Calculated values of the densities of states near the Fermi level are reported for 15 crystals that contain silicon. SIESTA 5.4.2 was used throughout, with revPBE as the method. The atomic positions and cell parameters had been optimized with PBE before these calculations were performed. The mean atomic mass was obtained from the formula and not from the calculations.

| crystal | structure | mean atomic mass (u) | DOS within 0.2 eV of the Fermi level (states/eV per atom) |
|---|---|---|---|
| CaAl2SiPb | P3m1 | 65.9 | 0.251 |
| YNbSi2 | Pmc2_1 | 59.5 | 0.286 |
| CoPtSiGe | Pmc2_1 | 88.7 | 0.255 |
| Pd2SiGe | Pmn2_1 | 78.4 | 0.264 |
| TiPdSi2 | P2_1/m | 52.6 | 0.345 |
| CoNiSi2 | P2_1 | 43.4 | 0.422 |
| CoNiRuSi6 | P3m1 | 43.0 | 0.374 |
| NiPtSi2 | Pmn2_1 | 77.5 | 0.298 |
| TaIrSi2 | Pmn2_1 | 107.3 | 0.394 |
| Co2IrSi6 | Immm | 53.2 | 0.367 |
| PdPtSi2 | Pmc2_1 | 89.4 | 0.246 |
| NiSi2 | fluorite | 38.3 | 0.302 |
| ScNbSi2 | Pmc2_1 | 48.5 | 0.265 |
| HfPtSi2 | Pmn2_1 | 107.4 | 0.302 |
| CoNi2Si6 | P-3m1 | 38.3 | 0.201 |

For the crystals in the table, the mean atomic mass gives no clear indication of the density of states near the Fermi level.